Computed electron affinity, ionisation energy and minimum direct gap for a set of films that contain oxygen

The table below lists the electron affinity, ionisation energy and minimum direct gap of 9 films that contain oxygen, all calculated with r2SCAN in VASP 6.6.1. Before these calculations, the crystal structures were relaxed with PBE.

\begin{tabular}{lrrrrr}
\hline
crystal & crystal structure & film & electron affinity (eV) & ionisation energy (eV) & minimum direct gap (eV) \\
\hline
SiO2(110) & I-42d & 12.5 Å & 4.3 & 8.5 & 4.28 \\
HfO2(100) & rutile & 12.1 Å & 3.6 & 8.1 & 4.52 \\
CaV2O6(110) & C2/m & 6.9 Å & 4.7 & 7.8 & 3.13 \\
SnSiO4(010) & Cmmm & 9.8 Å & 5.6 & 7.3 & 1.74 \\
NaNO2(010) & Imm2 & 11.0 Å & 4.2 & 6.6 & 2.42 \\
MgZnO2(11-20) & R3m & 6.5 Å & 3.4 & 5.9 & 2.57 \\
MgO(0001) & P6\_3/mmc & 8.5 Å & 1.9 & 5.8 & 4.07 \\
Li2ZrO3(010) & C2/c & 4.5 Å & 2.7 & 4.9 & 2.20 \\
Cs2O(11-20) & R-3m & 12.8 Å & 1.1 & 1.9 & 0.86 \\
\hline
\end{tabular}

Crystals with a larger minimum direct gap tend to have a higher ionisation energy as well. The rule does not hold for every pair. MgO(0001) has a larger minimum direct gap than SnSiO4(010) (4.07 eV against 1.74 eV), yet a lower ionisation energy (5.8 eV against 7.3 eV).